## Calculated mean nearest-neighbour distance, net spin moment per atom, density and degree of spin polarisation near the Fermi level for crystals that contain nickel

We calculated the mean nearest-neighbour distance, net spin moment per atom, density and degree of spin polarisation near the Fermi level of 9 crystals that contain nickel with rSCAN. The calculations were run in VASP 6.6.1, and the results are collected in the table below.

```
crystal	structure	mean nearest-neighbour distance (Å)	net moment per atom (μB)	density (g/cm³)	degree of spin polarisation (%)
GdNi2B2C	I4/mmm	1.858	1.2	7.87	0.1
CoNiRu2	P4/mmm	2.513	0.6	10.77	7.0
MnNi2Sb	Heusler	2.607	1.1	8.95	15.4
Al2CoNi	P4/mmm	2.457	0.2	6.18	26.5
FeNi3	Cu3Au type	2.481	1.3	8.92	57.5
InNi3	Cu3Au type	2.614	0.2	9.56	65.4
Fe2CoNi	P4/mmm	2.452	2.1	8.39	72.5
Fe3Co2Ni	P-3m1	2.445	2.2	8.38	75.5
Ni3Pt	Cu3Au type	2.560	0.7	12.99	75.7
```

Among these crystals the mean nearest-neighbour distance is largest for InNi3 and smallest for GdNi2B2C, with values of 2.614 Å and 1.858 Å. As a rule, crystals with a higher density also have a larger mean nearest-neighbour distance, though the tendency is not strict. Compare CoNiRu2 with MnNi2Sb: the density of CoNiRu2 is higher (10.77 g/cm³ against 8.95 g/cm³), while its mean nearest-neighbour distance is smaller (2.513 Å against 2.607 Å). This runs against the tendency.